**Calculated change in volume per atom and distance to the site's neighbours for point defects in crystals that contain gallium**

The table lists the change in volume per atom and distance to the site's neighbours of 7 point defects in crystals that contain gallium, calculated with PET-MAD-S 1.6 in UPET 0.3.1.

| crystal | crystal structure | defect | change in volume (%) | mean distance to neighbours (Å) |
|---|---|---|---|---|
| GaAs | I-4m2 | 6.25% Ge, +1% biaxial strain in the (001) plane | -0.1 | 2.42 |
| Ti6Ga2C | P4/mmm | Ta-doped, cell of 36 atoms | 0.2 | 2.86 |
| GaInTe2 | R-3m | Hg-doped, cell of 28 atoms | 1.0 | 3.07 |
| Al4GaB3P8 | Cm | 12.5% Si | 1.0 | 2.25 |
| GaBSb2 | R3m | 14.3% Sn | 1.8 | 2.73 |
| GaIn3As2N2 | P-4m2 | 12.5% Sn | 1.9 | 2.57 |
| GaB3SbAs3 | Pmm2 | Zn-doped, cell of 32 atoms | 2.7 | 2.44 |

In this table the change in volume per atom and the distance to the site's neighbours show no clear relation. Of all the entries, Hg-doped GaInTe2 has the largest distance to the site's neighbours, at 3.07 Å. The smallest distance to the site's neighbours, 2.25 Å, is found for Al4GaB3P8 with 12.5% Si. Crystals that contain boron (3 in the table) average 2.47 Å in distance to the site's neighbours, and the rest 2.73 Å.